Calculated mean nearest-neighbour distance, density of states near the Fermi level and Fermi velocity for crystals of space group I4/mmm

The values in the following table are mean nearest-neighbour distance, density of states near the Fermi level and Fermi velocity for 15 crystals of space group I4/mmm, all computed with r2SCAN in GPAW.

```
crystal  mean nearest-neighbour distance (Å)  DOS within 0.2 eV of the Fermi level (states/eV per atom)  mean Fermi velocity (×10⁵ m/s)
La                                     3.668                                                      2.071                             3.7
KO2                                    1.760                                                      1.634                             1.2
Zr2Zn                                  2.919                                                      0.945                             3.4
FeCo2Pd                                2.594                                                      0.735                             4.0
TaNiSi2                                2.575                                                      0.693                             3.3
VRh2Sn                                 2.742                                                      0.681                             3.2
Hf2Cd                                  3.057                                                      0.548                             3.8
Zr2Ag                                  3.024                                                      0.541                             4.4
NbNi3                                  2.551                                                      0.396                             4.2
LaC2                                   1.740                                                      0.322                             7.6
CdCu2                                  2.566                                                      0.277                            11.5
Pt2Si                                  2.477                                                      0.238                            11.2
In2Pd                                  2.865                                                      0.232                            11.9
Al2Pt                                  2.593                                                      0.224                             9.9
VAl3                                   2.651                                                      0.214                             2.0
```

- Of all entries, La shows the largest mean nearest-neighbour distance (3.668 Å) and LaC2 the smallest (1.740 Å).
- Knowing the mean nearest-neighbour distance of a crystal here says little about its density of states near the Fermi level.
- A pair close in mean nearest-neighbour distance but not in density of states near the Fermi level is KO2 and LaC2: mean nearest-neighbour distance 1.760 Å and 1.740 Å, density of states near the Fermi level 1.634 states/eV per atom and 0.322 states/eV per atom.